Calculations with PET-MAD-S 1.6 in UPET gave the minimum optical phonon frequency, maximum zone-centre phonon frequency without LO shift and shear modulus of 8 crystals of two elements shown in the table.

```
crystal   structure  min. optical phonon at Γ (cm⁻¹)  max. phonon at Γ, no LO shift (cm⁻¹)  shear modulus (GPa)
Nb2F           Fmmm                            138.9                                 494.1                65.26
Mg3Cu5         Amm2                             96.5                                 294.3                37.05
Ta2S5        I4/mmm                            -90.0                                 522.9                22.76
Ti4Al3       P6_3/m                            132.3                                 341.7                60.77
Au3Pt    Cu3Au type                             88.0                                 145.9                32.47
Ti3Cu         Pm-3n                            141.6                                 277.5                58.46
Si3Pb2           Cm                             42.4                                 459.5                29.06
Mg5Cd3         Pmm2                             48.9                                 274.3                22.78
```

The data show a general tendency for shear modulus to increase as minimum optical phonon frequency increases. The tendency does not hold for Ti3Cu compared with Nb2F. Although Ti3Cu has the higher minimum optical phonon frequency (141.6 cm⁻¹, against 138.9 cm⁻¹ for Nb2F), its shear modulus of 58.46 GPa is lower than the 65.26 GPa of Nb2F. Shear modulus ranges from 22.76 GPa for Ta2S5 to 65.26 GPa for Nb2F. Negative values in the phonon frequency table denote imaginary frequencies. A structure with an imaginary frequency is not stable in the given form.